The table below lists the electron affinity, ionisation energy and mean nearest-neighbour distance of 7 films with (100) faces, all calculated with PBEsol in the unnamed plane-wave code.

```json
[
  {"crystal": "CsRbO2(100)", "crystal structure": "Imm2", "film": "4.2 Å", "electron affinity (eV)": 0.896, "ionisation energy (eV)": 2.0, "mean nearest-neighbour distance (Å)": 2.077},
  {"crystal": "InAg2BS4(100)", "crystal structure": "I-4", "film": "11.1 Å", "electron affinity (eV)": 3.780, "ionisation energy (eV)": 4.9, "mean nearest-neighbour distance (Å)": 2.115},
  {"crystal": "Ga2InAs3(100)", "crystal structure": "Imm2", "film": "8.2 Å", "electron affinity (eV)": 3.959, "ionisation energy (eV)": 4.9, "mean nearest-neighbour distance (Å)": 2.468},
  {"crystal": "ZrO2(100)", "crystal structure": "P2_1/c", "film": "5.1 Å", "electron affinity (eV)": 4.001, "ionisation energy (eV)": 7.4, "mean nearest-neighbour distance (Å)": 2.001},
  {"crystal": "AlAgHg2S4(100)", "crystal structure": "I-42m", "film": "5.8 Å", "electron affinity (eV)": 4.273, "ionisation energy (eV)": 6.3, "mean nearest-neighbour distance (Å)": 2.299},
  {"crystal": "Cu2GeS3(100)", "crystal structure": "Imm2", "film": "7.5 Å", "electron affinity (eV)": 5.050, "ionisation energy (eV)": 5.2, "mean nearest-neighbour distance (Å)": 2.209},
  {"crystal": "BeAg2SnSe4(100)", "crystal structure": "I-4", "film": "5.9 Å", "electron affinity (eV)": 5.206, "ionisation energy (eV)": 5.3, "mean nearest-neighbour distance (Å)": 2.362}
]
```

- The electron affinity is largest for BeAg2SnSe4(100), at 5.206 eV, and smallest for CsRbO2(100), at 0.896 eV.
- In most of the table, the electron affinity grows with the ionisation energy, so that a higher ionisation energy tends to come with a larger electron affinity.
- ZrO2(100) and Cu2GeS3(100) go against the tendency. Although the ionisation energy of ZrO2(100) is higher (7.4 eV versus 5.2 eV), its electron affinity is smaller than that of Cu2GeS3(100) (4.001 eV versus 5.050 eV).